The values in the table below are the lattice thermal conductivity at 300 K and heat capacity at 300 K of 15 crystals that contain phosphorus, calculated with PBEsol using VASP 6.6.1.

```
crystal    structure  lattice thermal conductivity at 300 K (W/(m K))  isobaric heat capacity at 300 K (J/(K·mol of atoms))
B3PN2           Imm2                                            186.9                                                  11.5
LuPO4       I4_1/amd                                             14.5                                                  16.8
Al3BP4         P-43m                                             65.1                                                  19.8
OsP2            Pnnm                                             44.0                                                  20.7
Al3SbP2         P3m1                                             25.4                                                  21.6
In3P2N         I-4m2                                             23.4                                                  22.0
Ga3InP4        P-43m                                             55.5                                                  22.1
Ga4AsP3        P-43m                                             44.0                                                  22.3
Al4Sb3P        P-43m                                             27.0                                                  22.4
GaIn2AsP2      I-4m2                                             18.5                                                  22.9
Ga2SbP         P-4m2                                             23.6                                                  23.1
BaMg2P2        P-3m1                                              5.9                                                  23.1
In4SbP3        P-43m                                             16.6                                                  23.2
SrZn2P2        P-3m1                                              8.7                                                  23.5
In3Sb2P         Imm2                                             10.0                                                  23.8
```

The lattice thermal conductivity at 300 K tends to move opposite to the heat capacity at 300 K, in the sense that crystals whose heat capacity at 300 K is higher mostly have a lower lattice thermal conductivity at 300 K. An example that does not follow the pattern is Ga4AsP3, whose heat capacity at 300 K of 22.3 J/(K·mol of atoms) exceeds the 16.8 J/(K·mol of atoms) of LuPO4, while the lattice thermal conductivity at 300 K of Ga4AsP3 (44.0 W/(m K)) is higher than that of LuPO4 (14.5 W/(m K)). Al4Sb3P and In3P2N go against it too, since Al4Sb3P has the higher heat capacity at 300 K (22.4 J/(K·mol of atoms) against 22.0 J/(K·mol of atoms)) and yet its lattice thermal conductivity at 300 K is higher than that of In3P2N (27.0 W/(m K) against 23.4 W/(m K)). The lattice thermal conductivity at 300 K ranges from 5.9 W/(m K) for BaMg2P2 up to 186.9 W/(m K) for B3PN2.